Crystals that contain nitrogen: calculated density of states near the Fermi level, elastic constant C44 and entropy at 298 K

Calculations with PBEsol in VASP provide the density of states near the Fermi level, elastic constant C44 and entropy at 298 K of the 6 crystals that contain nitrogen compiled below.

```
crystal   structure  DOS within 0.2 eV of the Fermi level (states/eV per atom)  C44 (GPa)  entropy at 298 K (J/(K·mol of atoms))
TaV2N3          R32                                                        0.1      260.6                                   13.0
Ti2TaC2N      P-3m1                                                        0.4      228.8                                   15.8
TiAlN2       P4/mmm                                                        0.2      194.1                                   13.2
HfTi3N4       Pm-3m                                                        0.4      151.5                                   17.1
ZrHfN2       P4/mmm                                                        0.3      122.6                                   20.4
TiAlN2        I-42d                                                        0.6      103.7                                   15.0
```

Across the table, elastic constant C44 and density of states near the Fermi level tend to run in opposite directions: crystals with a higher elastic constant C44 mostly have a lower density of states near the Fermi level. The tendency does not hold for Ti2TaC2N relative to ZrHfN2: with 228.8 GPa against 122.6 GPa, Ti2TaC2N has the higher elastic constant C44, but its density of states near the Fermi level of 0.4 states/eV per atom is higher than that of ZrHfN2, 0.3 states/eV per atom. The lowest elastic constant C44 in the table is that of TiAlN2 (I-42d) (103.7 GPa), and the highest elastic constant C44 is that of TaV2N3 (260.6 GPa).